### Calculated volume per atom, shear modulus and elastic constant C11 for crystals that contain oxygen

Below are volume per atom, shear modulus and elastic constant C11 of 11 crystals that contain oxygen. None of the values is measured. They were computed in MACE with MACE-MPA-0.

```
crystal            structure  volume per atom (Å³)  shear modulus (GPa)  C11 (GPa)
Eu3CdO4                Pm-3m                  15.8                55.78     182.36
Ba3Zr2PbO9             P-3m1                  15.7                71.85     225.93
SrHf2SnO6             P4/mmm                  14.2                74.96     324.32
HfTaPb2O6             P4/mmm                  14.0                64.66     299.01
HfTiPb2O6              Fm-3m                  13.4                42.18     294.50
CdSnO3                   R32                  13.4                47.27     225.04
HfZnO3                  R-3c                  12.1                86.80     348.50
Zn2PdPtO4               R-3m                  12.1                42.91     148.12
ZnCuRh4O8              F-43m                  11.5                40.78     194.77
SnSiO3      cubic perovskite                  10.4                63.03     199.64
Al3BiO6                   R3                  10.3                83.53     320.00
```

The elastic constant C11 spans from 148.12 GPa for Zn2PdPtO4 to 348.50 GPa for HfZnO3. The trend is positive. A higher shear modulus usually comes with a higher elastic constant C11. Eu3CdO4 and HfTiPb2O6 form an exception. Eu3CdO4 has a higher shear modulus (55.78 GPa against 42.18 GPa). Its elastic constant C11 is lower all the same (182.36 GPa against 294.50 GPa). Zn2PdPtO4 and ZnCuRh4O8 form another exception. Zn2PdPtO4 has the higher shear modulus, at 42.91 GPa against 40.78 GPa. Yet its elastic constant C11 is lower, at 148.12 GPa against 194.77 GPa. A mean elastic constant C11 of 316.58 GPa holds for the 4 crystals that contain hafnium. The remaining ones average 213.69 GPa. HfTiPb2O6 and Zn2PdPtO4 have nearly the same shear modulus: 42.18 GPa and 42.91 GPa. Their elastic constants C11 differ clearly: 294.50 GPa and 148.12 GPa.